Calculations with PBE in VASP 6.6.1 supplied the maximum atomic spin moment and density of states near the Fermi level shown for the 7 point defects in crystals that contain cobalt in this table.

\begin{tabular}{lrrrr}
\hline
crystal & crystal structure & defect & max. spin moment of an atom (μB) & DOS within 0.4 eV of the Fermi level (states/eV per atom) \\
\hline
Fe3Co2Ni & P4/mmm & 8.33\% Cu, −3\% biaxial strain in the (001) plane & 2.76 & 0.954 \\
FeCo2Ni & Cmmm & 12.5\% Al & 2.57 & 1.097 \\
CoO & R-3m & H interstitial, cell of 29 atoms & 2.35 & 0.809 \\
CoNiCu2 & Cm & 25\% Pt & 1.69 & 1.000 \\
VFeCoSi & F-43m & Co-on-V antisite, cell of 32 atoms & 1.22 & 0.696 \\
Al7Co4Cu3 & P3m1 & 16.7\% Cd & 1.18 & 0.653 \\
CoSi2 & fluorite & Co-on-Si antisite, cell of 48 atoms & 1.10 & 0.434 \\
\hline
\end{tabular}

Of the crystals in the table, Fe3Co2Ni with 8.33% Cu has the largest maximum atomic spin moment, at 2.76 μB, and the Co-on-Si antisite in CoSi2 has the smallest, at 1.10 μB. Sorting the table by density of states near the Fermi level shows the maximum atomic spin moment changing in the same direction in most cases, if not in all. Compare FeCo2Ni with 12.5% Al with Fe3Co2Ni with 8.33% Cu. The former has the higher density of states near the Fermi level, 1.097 states/eV per atom against 0.954 states/eV per atom, but its maximum atomic spin moment is smaller, 2.57 μB against 2.76 μB. A mean maximum atomic spin moment of 2.34 μB is found for the 3 crystals that contain nickel, compared with 1.46 μB for all other entries.